**Calculated density and volume per atom across crystals of two elements**

We computed density and volume per atom with MACE-MPA-0+D3(BJ) in MACE for 12 crystals of two elements, and the table gives the results. The mean atomic mass simply comes from the formula and is not an output of the calculations.

```
crystal             density (g/cm³)  mean atomic mass (u)  volume per atom (Å³)
CsBr (zinc blende)             2.69                 106.4                  65.6
PbBr2 (rutile)                 5.32                 122.3                  38.2
AgBr (wurtzite)                5.18                  93.9                  30.1
TiCl4 (P2/c)                   2.41                  37.9                  26.1
InS (Pnnm)                     5.21                  73.4                  23.4
In3Ru (P4_2/mnm)               8.38                 111.4                  22.1
MgS (rock salt)                2.75                  28.2                  17.0
TeF4 (P2_12_12_1)              4.20                  40.7                  16.1
HfC (P6_3mc)                  11.11                  95.3                  14.2
AlO (I4/mmm)                   2.89                  21.5                  12.3
Sc2O3 (R3m)                    3.72                  27.6                  12.3
Sc2O3 (R-3c)                   3.91                  27.6                  11.7
```

There is a clear tendency in the table for a larger volume per atom to come with a higher mean atomic mass. Look at TiCl4 and HfC to see that the rule is not strict: TiCl4 has a larger volume per atom (26.1 Å³ against 14.2 Å³), but a lower mean atomic mass (37.9 u against 95.3 u). If we split the table, the 3 crystals that contain bromine average 44.6 Å³ in volume per atom, the remaining ones 17.2 Å³. The largest volume per atom in the table belongs to CsBr (65.6 Å³), the smallest to Sc2O3 (R-3c) (11.7 Å³).